Calculations with GFN1-xTB in tblite were carried out for 8 crystals of four elements. The resulting maximum zone-centre phonon frequency without LO shift and volume per atom are summarized in the table.

```
crystal,"max. phonon at Γ, no LO shift (cm⁻¹)",volume per atom (Å³)
GaIn3BN5 (R3m),1037,14.00
Si3Ge2PbC2 (Pmm2),832,18.77
Si2Ge3Sn2C (R3m),500,21.90
AlGa2SbP4 (P-4m2),385,23.35
Al3Ga3SbAs5 (Cm),369,23.54
In7SbAs2P4 (Cm),342,27.88
AlGaIn4As6 (P3m1),323,25.81
Ga4SbAs4P (Cm),316,24.49
```

The volume per atom is largest for In7SbAs2P4 (27.88 Å³) and smallest for GaIn3BN5 (14.00 Å³). In most cases, the maximum zone-centre phonon frequency without LO shift is lower where the volume per atom is larger. An exception to this tendency is provided by In7SbAs2P4 and Ga4SbAs4P: In7SbAs2P4 has the larger volume per atom of the two (27.88 Å³ against 24.49 Å³), yet its maximum zone-centre phonon frequency without LO shift (342 cm⁻¹) is higher than that of Ga4SbAs4P (316 cm⁻¹). A mean volume per atom of 25.43 Å³ is obtained for the 4 crystals that contain arsenic, and one of 19.50 Å³ for the rest.